The following table gives calculated density of states near the Fermi level and mean nearest-neighbour distance for 10 crystals of space group R-3m. The calculations used rev-vdW-DF2 as implemented in VASP.

```
crystal	DOS within 0.2 eV of the Fermi level (states/eV per atom)	mean nearest-neighbour distance (Å)
Sc2Te2S	0.2	2.76
Ga2GeS4	0.1	2.48
Zr2Hf2C3N	0.2	2.29
Bi3Se4	0.4	2.93
Al4Se3	0.4	2.71
GaTe	0.0	2.57
CdMoCl6	0.7	2.42
Pt3Te4	0.3	2.66
FePC	0.5	1.99
ZnPbO2	0.0	2.16
```

The mean nearest-neighbour distance ranges from 1.99 Å for FePC to 2.93 Å for Bi3Se4. In these crystals, the density of states near the Fermi level and the mean nearest-neighbour distance do not appear to be related in any clear way.